The minimum direct gaps of 11 crystals of space group C2 that contain oxygen in this table come from SCAN calculations in VASP 6.6.1. Atomic positions and cells were first relaxed with PBE. The mean atomic mass is not a calculated result. It follows from the formula.

```
crystal,minimum direct gap (eV),mean atomic mass (u)
Au2BiAsO8,1.39,67.15
Ge3Se2O4,1.56,48.87
Ti3Se2O4,1.65,40.62
Au2AsPO8,2.21,52.32
Au2SbAsO8,2.37,59.88
Si3Se2O4,3.16,34.02
Si2GeSnO8,3.83,31.29
AlInN2O8,3.90,24.82
ScAlN2O8,4.45,19.00
LuYSi2O7,5.18,39.28
YScSi2O7,5.36,27.46
```

The largest minimum direct gap belongs to YScSi2O7 (5.36 eV), the smallest to Au2BiAsO8 (1.39 eV). The mean atomic mass and the minimum direct gap tend to move in opposite directions: a higher mean atomic mass mostly comes with a smaller minimum direct gap. An exception: Au2SbAsO8 has a higher mean atomic mass than Ge3Se2O4 (59.88 u against 48.87 u), while its minimum direct gap is larger (2.37 eV against 1.56 eV). Averaged over the 4 crystals that contain silicon, the minimum direct gap is 4.38 eV. The remaining crystals average 2.50 eV. These calculations do not show whether all of these crystals can be made. Some exist only on paper.